Minimum direct gaps in crystals that contain oxygen, computed values

Using Quantum ESPRESSO with PBE+U, minimum direct gaps were calculated for 14 crystals that contain oxygen. The table gives the results. Relaxation of the structures was done separately, with PBE, before the runs listed here. Mean atomic masses come from the formulas, not from the calculations.

```
crystal                    minimum direct gap (eV)  mean atomic mass (u)
MgZnIn4O8 (F-43m)                            1.515                    48
SrTi2PbO6 (I-42m)                            2.330                    49
SrCu2O2 (I4_1/amd)                           2.243                    49
Zn2SiO4 (I4/mmm)                             2.223                    32
TiO2 (fluorite)                              2.239                    27
SnPbO3 (cubic perovskite)                    2.025                    75
Zr3HfO8 (Immm)                               3.630                    48
ScInCu2O4 (P2/m)                             1.667                    44
BaCuOF (P4/nmm)                              1.183                    59
BaSrZr2O6 (Pmm2)                             3.532                    50
K2ZrZnO4 (F-43m)                             2.102                    37
BaSrTi2O6 (P4/mmm)                           2.312                    42
K2MgZrO4 (F-43m)                             1.996                    32
Ba2SrHf3O9 (P-3m1)                           3.956                    69
```

Between BaCuOF (1.183 eV) and Ba2SrHf3O9 (3.956 eV) lies the whole spread of minimum direct gap in this table. Plotted against each other, minimum direct gap and mean atomic mass show no clear pattern for these crystals. Similar minimum direct gap, different mean atomic mass: SrCu2O2 has 2.243 eV and 49 u, TiO2 has 2.239 eV and 27 u.